Crystals that contain aluminium compared by volume per atom and density of states near the Fermi level

We calculate the volume per atom and density of states near the Fermi level of 6 crystals that contain aluminium. We use r2SCAN and run the calculations in VASP. The table below shows the results. No calculation gives the mean atomic mass. We take it from the formula.

```
crystal            volume per atom (Å³)  DOS within 0.2 eV of the Fermi level (states/eV per atom)  mean atomic mass (u)
Al3Cu2 (P-3m1)                    14.52                                                       0.22                  41.6
AlCu3 (Pmmn)                      12.05                                                       0.30                  54.4
Al3Cu (Cmmm)                      14.64                                                       0.34                  36.1
Al4Ni2RhIr (Pmm2)                 12.62                                                       0.39                  65.1
Al3Au (P6_3/mmc)                  17.51                                                       0.43                  69.5
TiAl2RuW (I4mm)                   14.76                                                       0.66                  77.3
```

Crystals with a higher mean atomic mass mostly have a higher density of states near the Fermi level as well. An exception is Al3Cu2 against Al3Cu: Al3Cu2 has the higher mean atomic mass of the two (41.6 u against 36.1 u), yet its density of states near the Fermi level of 0.22 states/eV per atom is lower than that of Al3Cu (0.34 states/eV per atom). The mean density of states near the Fermi level is 0.29 states/eV per atom for the 3 crystals that contain copper and 0.49 states/eV per atom for all others.